This table gathers 13 crystals of space group P-3m1 and gives the maximum zone-centre phonon frequency without LO shift, minimum optical phonon frequency and mean nearest-neighbour distance of each, as SevenNet-l3i5 predicts them in SevenNet 0.13.0.

| crystal | max. phonon at Γ, no LO shift (cm⁻¹) | min. optical phonon at Γ (cm⁻¹) | mean nearest-neighbour distance (Å) |
|---|---|---|---|
| Cu2SiSnO4 | 644 | 51 | 1.97 |
| LaYCo2O6 | 802 | −153 | 1.99 |
| Mg3ZrSn2O9 | 890 | −241 | 2.07 |
| Sr2CrGeO6 | 619 | −76 | 2.09 |
| HfCrN2 | 376 | 100 | 2.17 |
| HfTi2CN2 | 525 | 117 | 2.18 |
| Ba3HfSn2O9 | 751 | 93 | 2.26 |
| SrCa2N2 | 382 | 96 | 2.49 |
| ScGa2InSe6 | 209 | 12 | 2.59 |
| CdSn2S3 | 246 | −26 | 2.85 |
| SrCa2P2 | 253 | 99 | 2.93 |
| SrCa2As2 | 197 | 88 | 3.01 |
| CdGe2Te3 | 153 | −58 | 3.01 |

The minimum optical phonon frequency and the mean nearest-neighbour distance show no clear relation in this table. Negative numbers in the phonon column do not describe real vibrations. They represent imaginary frequencies, which reveal that the structure is unstable in this form.